**Summary of volume per atom and minimum direct gap for crystals that contain magnesium**

For 8 crystals that contain magnesium, the volume per atom and minimum direct gap were calculated with revPBE in Quantum ESPRESSO. The results are given in the following table.

| crystal | volume per atom (Å³) | minimum direct gap (eV) |
|---|---|---|
| MgSiN2 (R-3m) | 8.70 | 4.90 |
| MgSiN2 (I-42d) | 10.93 | 3.78 |
| MgSiN2 (Pna2_1) | 10.97 | 4.38 |
| CaMgS2 (R-3m) | 20.98 | 3.53 |
| SrMgS2 (R-3m) | 23.06 | 3.05 |
| MgS (zinc blende) | 23.61 | 3.43 |
| BaMgS2 (R-3m) | 25.51 | 2.68 |
| Mg2SeS (P3m1) | 25.52 | 2.82 |

The data indicate that volume per atom and minimum direct gap tend to move in opposite directions. A larger volume per atom is mostly accompanied by a smaller minimum direct gap. One exception is MgSiN2 (Pna2_1), compared with MgSiN2 (I-42d). Although the volume per atom of MgSiN2 (Pna2_1) is larger (10.97 Å³ against 10.93 Å³), its minimum direct gap (4.38 eV) is larger than that of MgSiN2 (I-42d) (3.78 eV).